Here we collect 10 films that contain nitrogen. For each one the table gives the mean nearest-neighbour distance and surface energy, calculated with PET-OMat-S using UPET 0.3.1.

```
crystal         crystal structure    film  mean nearest-neighbour distance (Å)  surface energy (J/m²)
TaWN2(11-20)                 P3m1   6.1 Å                                1.995                   0.99
Ti3Cr2N5(100)                C2/m  16.7 Å                                2.011                   2.00
CrMo3N4(11-20)              P-6m2   5.6 Å                                2.018                   1.94
VWN2(100)                    Imm2   8.4 Å                                2.057                   2.61
ZrHfVN3(11-20)               P3m1   7.9 Å                                2.060                   2.23
TaMoCN(11-20)                P3m1   7.3 Å                                2.089                   2.19
MgZn2N2(10-11)              P-3m1   7.7 Å                                2.094                   0.92
ScInN2(010)                  C2/m   4.8 Å                                2.203                   2.09
Hf3C2N(110)                I4/mmm   6.9 Å                                2.262                   1.57
Zr3CN2(001)                I4/mmm   7.0 Å                                2.277                   1.02
```

The largest mean nearest-neighbour distance in the table belongs to Zr3CN2(001) (2.277 Å). The smallest mean nearest-neighbour distance belongs to TaWN2(11-20) (1.995 Å). In this table there is no clear relation between surface energy and mean nearest-neighbour distance.